# Calculated maximum atomic spin moment, surface energy and work function of films with (111) faces

The table lists the calculated maximum atomic spin moment, surface energy and work function of 6 films with (111) faces. All values were obtained with PBE in Quantum ESPRESSO 7.5.

| crystal | crystal structure | film | max. spin moment of an atom (μB) | surface energy (J/m²) | work function (eV) |
|---|---|---|---|---|---|
| Cs2MoCl6(111) | Fm-3m | 6.1 Å | 1.3 | 0.1 | 5.00 |
| InNi3(111) | Cu3Au type | 4.3 Å | 0.5 | 1.3 | 4.55 |
| FeNi3(111) | Cu3Au type | 4.1 Å | 2.9 | 2.0 | 4.94 |
| FePd3(111) | Cu3Au type | 6.7 Å | 3.4 | 1.5 | 4.97 |
| Ni3Pt(111) | Cu3Au type | 4.2 Å | 0.8 | 1.8 | 5.17 |
| Fe3Pd(111) | Cu3Au type | 8.6 Å | 2.9 | 1.8 | 4.69 |

Within this table, knowing the maximum atomic spin moment of a crystal does not indicate its work function. Ni3Pt(111) shows the largest work function in the table, 5.17 eV. The smallest work function, 4.55 eV, belongs to InNi3(111).